### Net spin moment per atom, mean nearest-neighbour distance and density for a set of crystals of four elements

The table below lists net spin moment per atom, mean nearest-neighbour distance and density for 7 crystals of four elements, all calculated at the PBEsol level with VASP.

| crystal | structure | net moment per atom (μB) | mean nearest-neighbour distance (Å) | density (g/cm³) |
|---|---|---|---|---|
| Ba2CoSi2O7 | P-42_1m | 0.25 | 1.832 | 4.58 |
| KVAgF6 | F-43m | 0.11 | 2.035 | 3.46 |
| AlInFe2Co4 | R-3m | 1.25 | 2.409 | 8.51 |
| MnAlCoNi | P4mm | 1.14 | 2.456 | 7.19 |
| Al4Co2NiAg | Pmmm | 0.12 | 2.479 | 6.50 |
| Mn2Co4PbSb | P4/mmm | 1.38 | 2.567 | 10.54 |
| TiTaCoRu | Pmmm | 0.38 | 2.630 | 11.35 |

Where the mean nearest-neighbour distance is larger, the density is usually higher too. Against this trend, Al4Co2NiAg has a larger mean nearest-neighbour distance than AlInFe2Co4 (2.479 Å and 2.409 Å), but its density of 6.50 g/cm³ is lower than the 8.51 g/cm³ of AlInFe2Co4. For mean nearest-neighbour distance, the range runs from 1.832 Å for Ba2CoSi2O7 up to 2.630 Å for TiTaCoRu.